# Computed distance to the site's neighbours, change in volume per atom and density of states near the Fermi level for point defects in crystals that contain nitrogen

For 7 point defects in crystals that contain nitrogen we calculated the distance to the site's neighbours, change in volume per atom and density of states near the Fermi level with HSE06, using the unnamed code. The results are collected in the table below.

\begin{tabular}{lrrrrr}
\hline
crystal & crystal structure & defect & mean distance to neighbours (Å) & change in volume (\%) & DOS within 0.4 eV of the Fermi level (states/eV per atom) \\
\hline
ZrHfN2 & P-6m2 & Mo-doped, cell of 36 atoms & 2.2399 & -1.055 & 0.21 \\
NbN & WC type & Mo-doped, cell of 36 atoms & 2.1954 & -0.515 & 0.06 \\
ZrN & rock salt & 3.7\% Li & 2.3022 & -0.469 & 0.23 \\
MoN & P6\_3mc & Mn-doped, cell of 32 atoms & 2.1165 & -1.129 & 0.28 \\
Al3AsN2 & I-4m2 & 11.1\% Se, −0.75\% biaxial strain in the (001) plane & 2.3968 & 0.633 & 0.07 \\
TiN & rock salt & Lu-doped, cell of 32 atoms & 2.2058 & 2.689 & 0.27 \\
Hf2TiN3 & P2\_1/m & 25\% Zr & 2.2643 & 0.345 & 0.29 \\
\hline
\end{tabular}

For the crystals in the table, the distance to the site's neighbours and the density of states near the Fermi level appear to be unrelated. Although their distances to the site's neighbours are nearly equal, at 2.1954 Å for Mo-doped NbN and 2.2058 Å for Lu-doped TiN, the two crystals differ markedly in density of states near the Fermi level: 0.06 states/eV per atom against 0.27 states/eV per atom. The highest density of states near the Fermi level in the table is that of Hf2TiN3 with 25% Zr (0.29 states/eV per atom), and the lowest is that of Mo-doped NbN (0.06 states/eV per atom).